# Table of density of states near the Fermi level, Poisson's ratio and shear modulus for crystals that contain tungsten

PBE calculations in CP2K give the density of states near the Fermi level, Poisson's ratio and shear modulus of the 14 crystals that contain tungsten listed here.

```
crystal    structure  DOS within 0.2 eV of the Fermi level (states/eV per atom)  Poisson's ratio  shear modulus (GPa)
Cs2WCl6        Fm-3m                                                      1.480            0.284                 4.32
K2WCl6         Fm-3m                                                      1.232            0.292                 6.43
TiW2          I4/mmm                                                      0.977            0.361                65.56
Re3W          P4/mmm                                                      0.905            0.338               127.79
ReW             Cmmm                                                      0.821            0.310               145.63
VWC2           P-6m2                                                      0.676            0.332               104.22
WSnO4         P4/mmm                                                      0.606            0.291               101.00
WMo3          P4/mmm                                                      0.572            0.297               129.22
V2W      cubic Laves                                                      0.543            0.320                96.91
WSiAs         P4/nmm                                                      0.515            0.291                81.77
PtIrWMo         Pmm2                                                      0.507            0.258               178.84
Ta3WC4         Pm-3m                                                      0.347            0.226               227.11
WGe2          I4/mmm                                                      0.309            0.192               130.27
WSiGe           I4mm                                                      0.190            0.181               150.34
```

Crystals with a higher density of states near the Fermi level mostly have a lower shear modulus. Compare ReW with WSiAs: density of states near the Fermi level 0.821 states/eV per atom against 0.515 states/eV per atom, shear modulus 145.63 GPa against 81.77 GPa. The density of states near the Fermi level of ReW is higher, and still its shear modulus is higher. One more counterexample is given by Re3W and V2W. The density of states near the Fermi level of Re3W, 0.905 states/eV per atom, is higher than the 0.543 states/eV per atom of V2W, yet the shear modulus of Re3W, 127.79 GPa, is higher than the 96.91 GPa of V2W. For WSiAs, density of states near the Fermi level 0.515 states/eV per atom and shear modulus 81.77 GPa, for PtIrWMo, 0.507 states/eV per atom and 178.84 GPa: close in density of states near the Fermi level, clearly apart in shear modulus. Of all entries, Ta3WC4 has the highest shear modulus (227.11 GPa) and Cs2WCl6 the lowest (4.32 GPa).